Crystals that contain phosphorus: density and elastic constant C13

For 6 crystals that contain phosphorus, we calculated the density and elastic constant C13 with PBE as implemented in SIESTA 5.4.2.

| crystal | density (g/cm³) | C13 (GPa) |
|---|---|---|
| Ta3P2C (R32) | 11.70 | 158.51 |
| NaHgP (P6_3mc) | 5.51 | 7.47 |
| AlGa2AsP2 (P3m1) | 3.78 | 32.65 |
| Al4As3P (I-42m) | 3.27 | 50.96 |
| GaAlP2 (P-4m2) | 3.11 | 54.11 |
| B2PN (R3m) | 3.10 | 68.05 |

The data give no clear sign that the elastic constant C13 depends on the density. Separating the 3 crystals that contain aluminium from the rest gives mean density values of 3.39 g/cm³ and 6.77 g/cm³, respectively.